For 10 films that contain cobalt I have put together the density of states near the Fermi level, surface energy and mean nearest-neighbour distance below. None of these numbers are measured. They come from PBE calculations run in VASP.

```
crystal        crystal structure    film  DOS within 0.2 eV of the Fermi level (states/eV per atom)  surface energy (J/m²)  mean nearest-neighbour distance (Å)
CoNiPt(001)                 P2/m  12.8 Å                                                        1.3                   1.37                               2.5341
Al2CoCu(010)              Pmc2_1  15.3 Å                                                        0.5                   1.56                               2.4558
CoRu(10-10)                P-3m1   4.6 Å                                                        1.4                   2.41                               2.4731
Co2Rh(010)                  Immm   7.2 Å                                                        1.4                   2.29                               2.4786
CoNiB2(010)                 Amm2   8.8 Å                                                        0.5                   2.70                               1.9219
CoRhAs(010)                 Pnma   3.8 Å                                                        1.3                   1.41                               2.4206
CoNiSiGe(010)             P2_1/m   6.5 Å                                                        0.7                   1.75                               2.2515
Co2PBr(11-20)              P-6m2   6.5 Å                                                        1.0                   0.53                               2.2169
CoPdO2(11-20)               R-3m   8.6 Å                                                        0.5                   1.41                               1.9064
Al2CoRu(110)             Heusler   4.1 Å                                                        1.6                   2.34                               2.5172
```

There is a tendency for a larger mean nearest-neighbour distance to go with a higher density of states near the Fermi level. It is a tendency, not a strict rule. Compare Al2CoCu(010) with Co2PBr(11-20): the mean nearest-neighbour distance is 2.4558 Å for Al2CoCu(010) and 2.2169 Å for Co2PBr(11-20), so Al2CoCu(010) has the larger mean nearest-neighbour distance. Even so, its density of states near the Fermi level of 0.5 states/eV per atom is lower than the 1.0 states/eV per atom of Co2PBr(11-20). CoNiPt(001) and CoRu(10-10) go against the trend as well. The mean nearest-neighbour distance of CoNiPt(001) is larger (2.5341 Å compared with 2.4731 Å), but its density of states near the Fermi level (1.3 states/eV per atom) is lower than that of CoRu(10-10) (1.4 states/eV per atom).